Computed mean nearest-neighbour distance, density and density of states near the Fermi level of selected crystals that contain indium

The table lists the mean nearest-neighbour distance, density and density of states near the Fermi level of 10 crystals that contain indium, calculated with r2SCAN+D3(BJ) in VASP.

| crystal | structure | mean nearest-neighbour distance (Å) | density (g/cm³) | DOS within 0.2 eV of the Fermi level (states/eV per atom) |
|---|---|---|---|---|
| La3In | Cu3Au type | 3.56 | 6.91 | 1.4 |
| InBi2 | P6/mmm | 3.28 | 9.65 | 0.5 |
| InSb | I-4m2 | 3.01 | 7.28 | 0.4 |
| InSbTe3 | P2/m | 2.97 | 6.45 | 0.3 |
| InB2AsN2 | P3m1 | 1.82 | 6.18 | 0.1 |
| InB2SbN2 | P3m1 | 1.87 | 6.57 | 0.1 |
| Ga2In2AsN3 | Pm | 2.03 | 5.69 | 0.1 |
| ScIn2AsP2 | P-6m2 | 2.55 | 4.12 | 0.1 |
| InSe | I4/mmm | 2.64 | 6.54 | 0.1 |
| InBP2 | P3m1 | 2.13 | 4.35 | 0.1 |

The density of InBi2, 9.65 g/cm³, is the maximum of the set. The minimum, 4.12 g/cm³, belongs to ScIn2AsP2. In most cases the density is higher where the density of states near the Fermi level is higher. InSbTe3 deviates from this trend: its density of states near the Fermi level (0.3 states/eV per atom) exceeds that of InB2SbN2 (0.1 states/eV per atom), yet its density (6.45 g/cm³) is lower than that of InB2SbN2 (6.57 g/cm³). The 3 crystals that contain arsenic have a mean density of 5.33 g/cm³, against 6.82 g/cm³ for the remainder.